## Crystals that contain oxygen: maximum zone-centre phonon frequency without LO shift, Poisson's ratio and transverse speed of sound

The table lists the maximum zone-centre phonon frequency without LO shift, Poisson's ratio and transverse speed of sound of 9 crystals that contain oxygen, calculated with MACE-MPA-0+D3(BJ) in MACE.

| crystal | structure | max. phonon at Γ, no LO shift (cm⁻¹) | Poisson's ratio | transverse speed of sound (km/s) |
|---|---|---|---|---|
| Lu2GaInO6 | P-6m2 | 677.9 | 0.32 | 2.850 |
| LiBrO3 | R3m | 717.2 | 0.34 | 1.721 |
| BaSr2Hf3O9 | P4/mmm | 822.6 | 0.25 | 3.616 |
| ScZnAlO4 | Imma | 671.4 | 0.31 | 4.282 |
| Ce3TiO8 | C2/m | 570.8 | 0.38 | 2.830 |
| Y2GaInO6 | R3 | 597.6 | 0.33 | 3.196 |
| Sr2ZrTiO6 | Amm2 | 792.2 | 0.31 | 3.454 |
| AlInO3 | C2/m | 761.4 | 0.31 | 3.530 |
| ScTaO4 | I-4m2 | 651.2 | 0.35 | 3.038 |

Crystals with a higher maximum zone-centre phonon frequency without LO shift mostly have a lower Poisson's ratio. LiBrO3 and ScZnAlO4 break the pattern. LiBrO3 has the higher maximum zone-centre phonon frequency without LO shift, 717.2 cm⁻¹ to 671.4 cm⁻¹, but its Poisson's ratio is higher, 0.34 to 0.31. Across the table the maximum zone-centre phonon frequency without LO shift ranges from 570.8 cm⁻¹ for Ce3TiO8 to 822.6 cm⁻¹ for BaSr2Hf3O9.